The table lists the maximum zone-centre phonon frequency without LO shift and minimum optical phonon frequency of 13 crystals of space group P4/mmm that contain indium, all calculated with PET-OMat-S in UPET 0.3.1.

| crystal | max. phonon at Γ, no LO shift (cm⁻¹) | min. optical phonon at Γ (cm⁻¹) |
|---|---|---|
| InPt5As | 228 | 60.9 |
| In4NiAg | 172 | 69.2 |
| In2Rh | 196 | 71.0 |
| InAu2Pd | 147 | 65.3 |
| In4NiPd | 171 | 77.3 |
| In4NiAu | 169 | 68.7 |
| Ba2TaInO6 | 722 | -159.9 |
| GaInSb2 | 146 | -34.0 |
| GaInSbN | 267 | -327.0 |
| In2NiSn | 133 | -50.2 |
| Al7In | 288 | 78.0 |
| In4NiCu | 175 | 67.2 |
| AlInCo6N2 | 637 | 62.1 |

Al7In has the highest minimum optical phonon frequency in the table, 78.0 cm⁻¹, while GaInSbN has the lowest, -327.0 cm⁻¹. Knowing the maximum zone-centre phonon frequency without LO shift here tells you little about the minimum optical phonon frequency. Moving down the group, the minimum optical phonon frequency changes direction along the way: In4NiCu 67.2 cm⁻¹, In4NiAg 69.2 cm⁻¹, In4NiAu 68.7 cm⁻¹.

Negative values in the phonon column are how imaginary frequencies are listed. Any such value means the structure is unstable in this form.